Here we have 13 rubidium vacancies, and for each one the table lists the outward shift of the neighbours and maximum shift of a host atom, all calculated with PBEsol in GPAW.

| crystal | crystal structure | defect | mean outward shift of neighbours (Å) | max. shift of a host atom (Å) |
|---|---|---|---|---|
| RbW2O6 | Fm-3m | Rb vacancy, cell of 35 atoms | -0.02 | 0.033 |
| Rb2WCl6 | Fm-3m | Rb vacancy, cell of 35 atoms | 0.01 | 0.047 |
| RbZn4As3 | P4/mmm | Rb vacancy, cell of 31 atoms | -0.01 | 0.078 |
| CsRbSnI6 | F-43m | Rb vacancy, cell of 35 atoms | 0.08 | 0.080 |
| CsRbPdCl6 | F-43m | Rb vacancy, cell of 35 atoms | 0.07 | 0.081 |
| RbNbSe3 | Amm2 | Rb vacancy, cell of 29 atoms | -0.02 | 0.081 |
| RbBr | rock salt | Rb vacancy, cell of 31 atoms | 0.12 | 0.122 |
| Cs2Rb | Fmmm | Rb vacancy, cell of 26 atoms | -0.03 | 0.155 |
| Rb2Te | antifluorite | Rb vacancy, cell of 23 atoms | 0.12 | 0.161 |
| RbF | rock salt | Rb vacancy, cell of 31 atoms | 0.18 | 0.203 |
| RbH | rock salt | Rb vacancy, cell of 31 atoms | 0.21 | 0.206 |
| CsRb3H4 | Pm-3m | Rb vacancy, cell of 31 atoms | 0.24 | 0.257 |
| CsRbH2 | R-3m | Rb vacancy, cell of 27 atoms | 0.36 | 0.367 |

There's a trend here: go to a larger outward shift of the neighbours and the maximum shift of a host atom tends to be larger too. Take the Rb vacancy in Rb2WCl6 and the Rb vacancy in Cs2Rb, though. The outward shift of the neighbours of the Rb vacancy in Rb2WCl6 is larger, 0.01 Å to -0.03 Å, but its maximum shift of a host atom, at 0.047 Å, is smaller than the 0.155 Å of the Rb vacancy in Cs2Rb. If we look down the maximum shift of a host atom column, the Rb vacancy in CsRbH2 has the largest maximum shift of a host atom, 0.367 Å, while the Rb vacancy in RbW2O6 has the smallest maximum shift of a host atom, 0.033 Å.